For 8 crystals that contain hafnium, we calculated the minimum direct gaps with AM05 in Elk 10.4.9, and the results are listed in the table. Before these calculations, the structures had been relaxed with PBEsol, which is not the method used for the values here. Do not confuse the mean atomic mass with the calculated values. It is taken from the formula.

```
crystal       structure  mean atomic mass (u)  minimum direct gap (eV)
Zr3HfO8            C2/m                  48.3                    3.656
HfTiO4          P-42_1m                  48.4                    2.468
ZrHfO4            P-4m2                  55.6                    4.345
Ba2ZrHfO6        P4/mmm                  64.0                    3.434
HfO2           P4_2/nmc                  70.2                    4.710
HfO2           fluorite                  70.2                    3.761
HfNF       half-Heusler                  70.5                    4.140
HfC         zinc blende                  95.3                    0.195
```

The largest minimum direct gap in the table belongs to HfO2 (P4_2/nmc), at 4.710 eV, and the smallest to HfC, at 0.195 eV. If you look for a link between mean atomic mass and minimum direct gap in these data, you will not find a clear one.